Calculated with PBEsol in the unnamed code, the electron affinity and band gap of 10 films that contain hydrogen are collected in the table below.

```
crystal          crystal structure                              film  electron affinity (eV)  band gap (eV)
CdHClO(11-20)               P6_3mc                             7.3 Å                     4.2          3.007
Si3SnH(100)                      –  13 Å, H-capped, H at the surface                     3.8          0.789
SrCdSnH2(11-20)               P3m1                             9.5 Å                     3.8          0.510
Cs2PtH2Br4(110)                  –             8 Å, H at the surface                     3.0          2.573
MgH2(100)                   rutile                            15.6 Å                     2.9          3.053
Li2HIO(001)                   Pnma                             6.5 Å                     2.0          4.006
Li2HCl(10-10)                 R-3m                             6.7 Å                     1.8          2.956
Li4HN(110)                  I4_1/a                             5.1 Å                     1.7          1.631
NaHO(010)                   P2_1/m                            15.2 Å                     1.4          2.342
LiH(110)                 rock salt                             7.0 Å                     1.4          2.695
```

The band gap gives no clear indication of the electron affinity here.